**Films with (110) faces that contain selenium compared by surface energy and mean nearest-neighbour distance**

This brief covers 10 films with (110) faces that contain selenium. For each, it gives surface energy and mean nearest-neighbour distance. The values come from SevenNet-l3i5 calculations run in SevenNet.

| crystal | crystal structure | film | surface energy (J/m²) | mean nearest-neighbour distance (Å) |
|---|---|---|---|---|
| RhPSe(110) | P2_13 | 8.2 Å | 1.2 | 2.2779 |
| SrSe(110) | rock salt | 13.2 Å | 0.7 | 3.0604 |
| BaSe(110) | rock salt | 18.9 Å | 0.5 | 3.2414 |
| ZnSe(110) | zinc blende | 10.0 Å | 0.4 | 2.4468 |
| GaAgSe2(110) | I-42d | 8.4 Å | 0.3 | 2.4517 |
| KAg3Se2(110) | C2/m | 12.7 Å | 0.2 | 2.6718 |
| HgSe(110) | zinc blende | 11.1 Å | 0.1 | 2.6624 |
| NiCuSe2S2(110) | P2/m | 5.8 Å | 0.1 | 2.2664 |
| Sn4PbSe5(110) | I4/mmm | 6.0 Å | 0.1 | 2.7467 |
| VSbSe4(110) | Imma | 5.2 Å | 0.0 | 2.4134 |

At the top of the surface energy range is RhPSe(110), with 1.2 J/m². At the bottom is VSbSe4(110), with 0.0 J/m². In this set, the mean nearest-neighbour distance does not follow the surface energy in any clear way.